### Computed surface energy and mean nearest-neighbour distance for films that contain nitrogen

This table gives the surface energy and mean nearest-neighbour distance of 10 films that contain nitrogen. All values were calculated with MACE-MPA-0 using MACE.

| crystal | crystal structure | film | surface energy (J/m²) | mean nearest-neighbour distance (Å) |
|---|---|---|---|---|
| TiN(110) | rock salt | 10.5 Å | 2.579 | 2.066 |
| TaMoN2(100) | Imm2 | 5.8 Å | 2.084 | 2.063 |
| GaN(10-10) | wurtzite | 5.5 Å | 1.382 | 1.858 |
| ZnMoN2(11-20) | P6_3/mmc | 4.3 Å | 1.278 | 1.901 |
| Ti2InN3(10-10) | P-3m1 | 8.0 Å | 1.226 | 1.954 |
| HfTiCrN3(010) | Imm2 | 8.6 Å | 1.192 | 2.080 |
| TiNbN2(001) | I4_1/amd | 6.4 Å | 1.094 | 2.106 |
| YScInN3(010) | Imm2 | 4.7 Å | 0.915 | 2.253 |
| MoN(10-10) | NiAs type | 7.5 Å | 0.889 | 2.113 |
| Sr3CrN3(0001) | P6_3/m | 5.3 Å | 0.474 | 2.076 |

Looking at the surface energies and mean nearest-neighbour distances together, a higher surface energy is mostly accompanied by a smaller mean nearest-neighbour distance. This does not hold for TiN(110) and ZnMoN2(11-20). Although the surface energy of TiN(110) is higher (2.579 J/m² compared with 1.278 J/m²), its mean nearest-neighbour distance of 2.066 Å is larger than the 1.901 Å of ZnMoN2(11-20).